### Crystals of space group P-3m1: formation energy and volume per atom

The table lists the formation energy and volume per atom of 16 crystals of space group P-3m1. The values were calculated with SevenNet-l3i5 in SevenNet.

| crystal | formation energy (eV/atom) | volume per atom (Å³) |
|---|---|---|
| In3CuAu2 | -0.17 | 22.0 |
| Cu3P | -0.01 | 12.7 |
| Pd2Pt | -0.02 | 15.5 |
| Mg3SeO2 | -1.88 | 13.4 |
| Hf2NbN3 | -1.51 | 11.5 |
| In3Pd2 | -0.48 | 20.8 |
| AuPdSn2 | -0.36 | 22.2 |
| CuPd | -0.06 | 13.7 |
| Ba4Nb2O9 | -2.78 | 17.7 |
| HfNb2N3 | -1.22 | 11.2 |
| Cs3Ta2NbO9 | -2.31 | 14.3 |
| Cu2Pd | -0.05 | 13.3 |
| Co3Ni2Cu | -0.02 | 11.0 |
| Ce2HfO6 | -3.43 | 12.7 |
| Al3NiCu | -0.44 | 14.4 |
| LiCuB2C2 | -0.06 | 7.7 |

The volume per atom does not follow the formation energy in any clear way here. The 5 crystals that contain palladium have a mean volume per atom of 17.1 Å³. The others have a mean of 13.5 Å³. Among these crystals, the volume per atom is largest for AuPdSn2 and smallest for LiCuB2C2. The values are 22.2 Å³ and 7.7 Å³.